**Table of band gap and ionisation energy for films with (001) faces**

The table below gives the band gap and ionisation energy of 7 films with (001) faces, as calculated with r2SCAN in the unnamed plane-wave code.

| crystal | crystal structure | film | band gap (eV) | ionisation energy (eV) |
|---|---|---|---|---|
| Li2TiF6(001) | P4_2/mnm | 4.5 Å | 5.248 | 8.9 |
| CdO(001) | P4_2/mnm | 5.4 Å | 0.744 | 5.6 |
| HfGeO4(001) | I4_1/a | 5.3 Å | 4.109 | 7.7 |
| In2WO6(001) | P4_2/mnm | 9.6 Å | 2.045 | 5.2 |
| Ge2SnO6(001) | C2/c | 10.6 Å | 1.827 | 7.5 |
| Ge(001) | diamond | 5.8 Å, H-capped | 2.300 | 5.3 |
| TiO2(001) | P2_1/c | 7.5 Å | 3.315 | 8.0 |

The ionisation energy ranges from 5.2 eV for In2WO6(001) to 8.9 eV for Li2TiF6(001). The band gap and the ionisation energy broadly rise together: the crystals with a larger band gap mostly have a higher ionisation energy. An exception is seen with In2WO6(001) and CdO(001): In2WO6(001) has the larger band gap (2.045 eV against 0.744 eV), yet its ionisation energy (5.2 eV) is lower than that of CdO(001) (5.6 eV).